## Crystals that contain arsenic: band gaps

This table lists the band gaps of 7 crystals that contain arsenic, which I calculated with PBE+D3 in Quantum ESPRESSO 7.5. The geometries were relaxed with PBE in a separate step before I ran these calculations. Unlike the other columns, the mean atomic mass needs no calculation beyond the formula.

| crystal | structure | mean atomic mass (u) | band gap (eV) |
|---|---|---|---|
| Cd2As2O7 | C2/m | 44.24 | 1.6 |
| Al2SbAs | R3m | 62.66 | 0.4 |
| Ca4AsPI2 | C2/m | 65.00 | 1.6 |
| Ca8SbAsP2I4 | P-1 | 67.93 | 1.3 |
| GaInAsN | Pm | 68.37 | 0.0 |
| AlIn4AsP4 | Cm | 68.51 | 0.6 |
| In6SbAs2P3 | P31m | 87.79 | 0.0 |

As a rule, the mean atomic mass is lower where the band gap is larger, though not in every case. Ca8SbAsP2I4 has a larger band gap than Al2SbAs (1.3 eV against 0.4 eV), yet its mean atomic mass is higher (67.93 u against 62.66 u).